The table below lists the formation energy and minimum optical phonon frequency of 20 crystals of space group Amm2, all calculated with PBE in VASP 6.6.1.

```
crystal     formation energy (eV/atom)  min. optical phonon at Γ (cm⁻¹)
Si3Ge4Pb                         0.160                               23
Ge7Pb                            0.112                               38
Si3Ge4Sn                         0.071                               41
Au4SeS                           0.057                              −79
Al4SbP3                         −0.446                               62
MgCd2HgTe4                      −0.484                               23
MgCd2HgSe4                      −0.668                               25
MgCd2HgS4                       −0.696                               30
CaZn3Se4                        −0.886                               17
Na4SeS                          −0.969                              −76
CaZn3S4                         −0.989                               34
SnPbO3                          −1.376                              −55
Li2NbBiO6                       −1.719                             −100
CaZn3O4                         −1.729                               54
BaSn2PbO6                       −1.772                              −35
Sr2TiPbO6                       −2.365                               54
KLaTi2O6                        −3.070                               59
BaCaZr2O6                       −3.243                              −89
NaLaHf2O6                       −3.275                              −45
BaSrZr2O6                       −3.285                              −26
```

Of all the crystals in the table, Al4SbP3 has the highest minimum optical phonon frequency at 62 cm⁻¹, while Li2NbBiO6 has the lowest minimum optical phonon frequency at −100 cm⁻¹. In this table, the minimum optical phonon frequency and the formation energy show no clear relation to each other. If we split the table, the 3 crystals that contain barium come to a mean minimum optical phonon frequency of −50 cm⁻¹, against 6 cm⁻¹ for all others. A quick reminder about the phonon frequencies listed here: a negative entry marks an imaginary frequency, and that tells us the structure is not stable in this form. Keep in mind that these calculations say nothing about whether every crystal here can be made, and some are known only on paper.